### Sheets that contain tellurium: ionisation energy and band gap

Here you will find 8 sheets that contain tellurium, each with its ionisation energy and band gap. None of these values are measured. They come from r2SCAN calculations run in VASP. The atomic positions and cell shapes were taken from a prior relaxation with rev-vdW-DF2.

```
crystal                              form  ionisation energy (eV)  band gap (eV)
CrGeTe3                          2 layers                     5.2            0.6
CrSiTe3                      single layer                     5.2            0.8
GeBi2Te4                         2 layers                     5.0            0.8
MoTe2                            4 layers                     4.9            1.0
WMoTe4                       single layer                     4.9            1.2
GeSnSb4Te8                   single layer                     4.8            0.7
WTe2        turned 180°, Te over a hollow                     4.8            1.2
GeSb2Te4                         2 layers                     4.6            0.4
```

Sorting by ionisation energy does not put the crystals in any recognisable order of band gap.